Crystals that contain ruthenium: degree of spin polarisation near the Fermi level and density of states near the Fermi level

For each of 7 crystals that contain ruthenium, the table gives the degree of spin polarisation near the Fermi level and density of states near the Fermi level as calculated with PBEsol in FLEUR.

| crystal | structure | degree of spin polarisation (%) | DOS within 0.2 eV of the Fermi level (states/eV per atom) |
|---|---|---|---|
| AlCoPtRu2 | I4mm | 2 | 1.26 |
| MnRu2Sn | Heusler | 90 | 0.75 |
| CoNiRu2 | P3m1 | 19 | 1.20 |
| CeCoRu | Imma | 31 | 1.47 |
| Ru3Sn2 | R-3m | 5 | 1.23 |
| LaMnRuSi2 | I-4m2 | 1 | 0.48 |
| CoNiRu | P2_1/m | 16 | 1.44 |

The degree of spin polarisation near the Fermi level ranges from 1 % for LaMnRuSi2 to 90 % for MnRu2Sn. Within this set of crystals, the density of states near the Fermi level cannot be read off from the degree of spin polarisation near the Fermi level.